Calculated mean nearest-neighbour distance, minimum optical phonon frequency, maximum zone-centre phonon frequency without LO shift and density of crystals of space group P-3m1

For 9 crystals of space group P-3m1, the mean nearest-neighbour distance, minimum optical phonon frequency, maximum zone-centre phonon frequency without LO shift and density were calculated with PBE, using VASP. The values are given in the table below.

```
crystal    mean nearest-neighbour distance (Å)  min. optical phonon at Γ (cm⁻¹)  max. phonon at Γ, no LO shift (cm⁻¹)  density (g/cm³)
TiMoN2                                  2.1499                            221.8                                 594.5            7.204
HfMoN2                                  2.2305                            148.8                                 543.6           11.411
In3Ni2                                  2.6612                            105.8                                 196.0            8.391
Mo4BP2C                                 2.2653                             99.8                                 625.9            7.586
La2SeO2                                 2.5574                             97.9                                 374.2            6.179
NiAuSb2                                 2.6861                             69.9                                 186.1            9.919
BaSrMg4P4                               2.7451                             64.5                                 354.8            3.037
Mg2PbN2                                 2.2775                             58.6                                 449.9            6.329
Sn3SeS2                                 2.9465                            -46.4                                 216.8            5.330
```

The smallest mean nearest-neighbour distance is obtained for TiMoN2, with 2.1499 Å, and the largest for Sn3SeS2, with 2.9465 Å. Crystals with a larger mean nearest-neighbour distance mostly have a lower maximum zone-centre phonon frequency without LO shift. This does not hold for BaSrMg4P4 and In3Ni2. The mean nearest-neighbour distance of BaSrMg4P4 is larger (2.7451 Å against 2.6612 Å), but its maximum zone-centre phonon frequency without LO shift is higher (354.8 cm⁻¹ against 196.0 cm⁻¹).

A negative entry in the phonon frequency table stands for an imaginary frequency. Where one occurs, the structure is regarded as not stable in this form.